The table lists minimum optical phonon frequency and volume per atom for 12 crystals that contain osmium, calculated with PBE in the unnamed plane-wave code.

| crystal | min. optical phonon at Γ (cm⁻¹) | volume per atom (Å³) |
|---|---|---|
| LaOs4Bi12 (Im-3) | 20.3 | 27.955 |
| OsP2 (Pnnm) | 151.5 | 14.949 |
| LiOsSi2O6 (Fm-3m) | −303.8 | 11.159 |
| Al2Os (I4/mmm) | 242.8 | 14.086 |
| Ti2MnOs (Heusler) | 199.9 | 14.124 |
| OsAsP (Pmn2_1) | 135.9 | 16.143 |
| NbOsO4 (Cmmm) | −342.5 | 11.446 |
| OsO3 (ReO3 type) | 322.0 | 13.271 |
| Ca2LiOsO6 (Fm-3m) | −194.2 | 11.494 |
| LiOsGe2O6 (Fm-3m) | −252.9 | 11.444 |
| LiOsSn2O6 (Fm-3m) | −193.6 | 12.281 |
| LiOsPb2O6 (Fm-3m) | −143.6 | 12.709 |

Where the minimum optical phonon frequency is higher, the volume per atom is usually larger too. The trend breaks for OsO3 and LaOs4Bi12. Although the minimum optical phonon frequency of OsO3 is higher, at 322.0 cm⁻¹ against 20.3 cm⁻¹, its volume per atom of 13.271 Å³ is smaller than the 27.955 Å³ of LaOs4Bi12. The series LiOsSi2O6 −303.8 cm⁻¹, LiOsGe2O6 −252.9 cm⁻¹, LiOsSn2O6 −193.6 cm⁻¹, LiOsPb2O6 −143.6 cm⁻¹ shows the minimum optical phonon frequency rising steadily down the group.

Phonon table: negative frequencies stand for imaginary ones. Where they appear, the structure is not stable in this arrangement.